**Films with (001) faces compared by density of states near the Fermi level and mean nearest-neighbour distance**

Below are density of states near the Fermi level and mean nearest-neighbour distance for 15 films with (001) faces. All values come from PBEsol calculations run in Quantum ESPRESSO.

| crystal | crystal structure | film | DOS within 0.2 eV of the Fermi level (states/eV per atom) | mean nearest-neighbour distance (Å) |
|---|---|---|---|---|
| YSc(001) | – | 10 Å, Sc at the surface | 2.543 | 3.2553 |
| Au(001) | fcc | 8.2 Å | 0.283 | 2.8581 |
| PtSn4(001) | Ccce | 12.8 Å | 0.476 | 2.6963 |
| RhRu(001) | C2/m | 16.5 Å | 1.237 | 2.6075 |
| ScS(001) | rock salt | 10.3 Å | 0.631 | 2.5225 |
| V(001) | bcc | 8.9 Å | 1.028 | 2.4942 |
| NiPt2Te3(001) | C2/m | 7.6 Å | 0.378 | 2.4872 |
| PdSe2(001) | Pa-3 | 9.4 Å | 0.408 | 2.4507 |
| NbPS(001) | Immm | 17.8 Å | 0.432 | 2.4389 |
| Hf3C2N(001) | Immm | 4.9 Å | 0.626 | 2.2406 |
| HfN(001) | rock salt | 11.2 Å | 0.314 | 2.2074 |
| ZrHfN2(001) | I4_1/amd | 9.0 Å | 0.402 | 2.1928 |
| TiN(001) | rock salt | 16.8 Å | 0.408 | 2.0720 |
| Ti2NbN3(001) | Immm | 4.5 Å | 0.590 | 2.0675 |
| FeB(001) | Cmcm | 4.4 Å | 0.867 | 1.9282 |

The mean nearest-neighbour distance ranges from 1.9282 Å for FeB(001) to 3.2553 Å for YSc(001). Across these crystals, the density of states near the Fermi level varies without a clear dependence on the mean nearest-neighbour distance.